Crystals of the WC type: calculated density of states near the Fermi level and Fermi velocity

The following table reports calculated density of states near the Fermi level and Fermi velocity for 10 crystals of the WC type, obtained with r2SCAN in VASP. The structures entering the calculations were taken from an earlier relaxation with PBE. The mean atomic mass is determined by the composition and is therefore not an outcome of the calculations.

| crystal | DOS within 0.2 eV of the Fermi level (states/eV per atom) | mean Fermi velocity (×10⁵ m/s) | mean atomic mass (u) |
|---|---|---|---|
| MgZn | 0.28 | 11.7 | 44.84 |
| GaP | 0.34 | 11.3 | 50.35 |
| LiCd | 0.39 | 10.1 | 59.67 |
| LiHg | 0.42 | 9.6 | 103.77 |
| LiMg | 0.44 | 8.9 | 15.62 |
| MoN | 0.54 | 6.4 | 54.98 |
| CoAg | 0.48 | 5.7 | 83.40 |
| WSi | 0.30 | 5.0 | 105.96 |
| TiTa | 1.40 | 3.3 | 114.41 |
| CuIr | 1.17 | 3.0 | 127.88 |

Of all entries, the density of states near the Fermi level is highest for TiTa, at 1.40 states/eV per atom, and lowest for MgZn, at 0.28 states/eV per atom. A higher density of states near the Fermi level is, for most of the crystals, accompanied by a lower Fermi velocity. Comparing LiHg and WSi shows a deviation from this behaviour, since LiHg combines a higher density of states near the Fermi level (0.42 states/eV per atom against 0.30 states/eV per atom) with a Fermi velocity that is higher (9.6 ×10⁵ m/s against 5.0 ×10⁵ m/s).